Volume per atom and band gap of crystals that contain silicon

For 13 crystals that contain silicon I calculated the volume per atom and band gap with SG4, running the calculations in VASP. The table lists the results. The column with the mean atomic mass comes from the formulas, not from the calculations.

```
crystal             volume per atom (Å³)  mean atomic mass (u)  band gap (eV)
MgGa2SiAs4 (Aem2)                 22.929                 61.44          0.246
CdCu2SiO4 (Pmn2_1)                11.731                 41.45          0.000
CdCu4HgSi2O8 (Pm)                 11.802                 46.96          0.000
Cu2HgSiO4 (Pmn2_1)                11.829                 52.47          0.000
Si2SnO6 (C222)                    16.287                 30.10          3.367
Si3N4 (P6_3/m)                    10.408                 20.04          4.193
SiO2 (P6_222)                     13.830                 20.03          5.698
Cu2SiS3 (Cmc2_1)                  16.990                 41.89          1.234
MgGa2SiAs4 (I-42m)                22.927                 61.44          0.731
SiGe (Iba2)                       18.964                 50.36          0.000
ZrSiO4 (I4_1/amd)                 10.903                 30.55          4.720
MgGa2SiAs4 (Ama2)                 23.020                 61.44          0.000
ZrTa3Si3Ge (Pm)                   15.794                 98.87          0.000
```

Crystals with a higher mean atomic mass mostly have a smaller band gap. Compare MgGa2SiAs4 (I-42m) with CdCu2SiO4. With 61.44 u against 41.45 u, MgGa2SiAs4 (I-42m) has a higher mean atomic mass, yet its band gap of 0.731 eV is larger than the 0.000 eV of CdCu2SiO4.